Crystals of space group P-42m: band gaps

The table below lists the band gaps of 10 crystals of space group P-42m, calculated with PBE in SIESTA. Note on the columns: the mean atomic mass is obtained from the formula, not from the calculations.

\begin{tabular}{lrr}
\hline
crystal & band gap (eV) & mean atomic mass (u) \\
\hline
Ta2SiGe4Pb & 0.000 & 110.96 \\
Cd3Cu3P4 & 0.000 & 65.18 \\
Li6WSiTe8 & 0.000 & 79.65 \\
Zn3Cd3P4 & 0.000 & 65.73 \\
Al2GaBAs4 & 0.587 & 54.27 \\
MgZn2CdO4 & 0.900 & 41.43 \\
YAl2InN4 & 1.366 & 39.21 \\
Al2GaInN4 & 1.851 & 36.82 \\
Zr2HfTiO8 & 3.318 & 44.73 \\
Zr3HfO8 & 4.058 & 48.35 \\
\hline
\end{tabular}

- As a rule, though not without exception, a crystal with a larger band gap has a lower mean atomic mass.
- The trend does not hold for every pair. Zr3HfO8 has the larger band gap (4.058 eV against 1.366 eV), yet its mean atomic mass is higher than that of YAl2InN4 (48.35 u against 39.21 u).
- For the 3 entries that contain oxygen, the band gap averages 2.759 eV. For all other entries it averages 0.543 eV.

The band gaps from PBE are usually below the measured ones. These results say nothing about whether each crystal can be made, and some of the crystals are known only from calculations.